# Crystals of space group Cmce: volume per atom and density

We ran PBEsol calculations in VASP 6.6.1 for 16 crystals of space group Cmce. The table shows the resulting volume per atom and density. The mean atomic mass does not come from the calculations. You can get it from the formula alone.

```
crystal  volume per atom (Å³)  density (g/cm³)  mean atomic mass (u)
Os                      14.96             21.1                190.23
Rh                      14.86             11.5                102.91
Ni                      11.33              8.6                 58.69
Cr                      11.58              7.5                 52.00
Te                      29.35              7.2                127.60
In                      28.33              6.7                114.82
V                       13.01              6.5                 50.94
Ga                      19.00              6.1                 69.72
Ti                      17.62              4.5                 47.87
Si                      16.55              2.8                 28.09
Sr                      52.22              2.8                 87.62
Al                      20.00              2.2                 26.98
F                       15.36              2.1                 19.00
Mg                      23.89              1.7                 24.30
Rb                      88.61              1.6                 85.47
K                       73.41              0.9                 39.10
```

The density spans from 0.9 g/cm³ for K to 21.1 g/cm³ for Os. As a rule, a higher density comes with a higher mean atomic mass. There may be exceptions.

Compare Ti (density 4.5 g/cm³, mean atomic mass 47.87 u) with Rb (density 1.6 g/cm³, mean atomic mass 85.47 u). Ti has the higher density, yet the lower mean atomic mass. Why is Rb less dense than Ti? Its atoms are heavier, but they take up more room: 88.61 Å³ against 17.62 Å³. Density is mean atomic mass divided by volume per atom. So the larger volume explains it. Cr and Sr are also an exception. Cr has the higher density (7.5 g/cm³ against 2.8 g/cm³). But its mean atomic mass is lower: 52.00 u against 87.62 u. Sr is less dense than Cr because its atoms take up more room (52.22 Å³ against 11.58 Å³). This outweighs their higher mass. Density is mean atomic mass divided by volume per atom.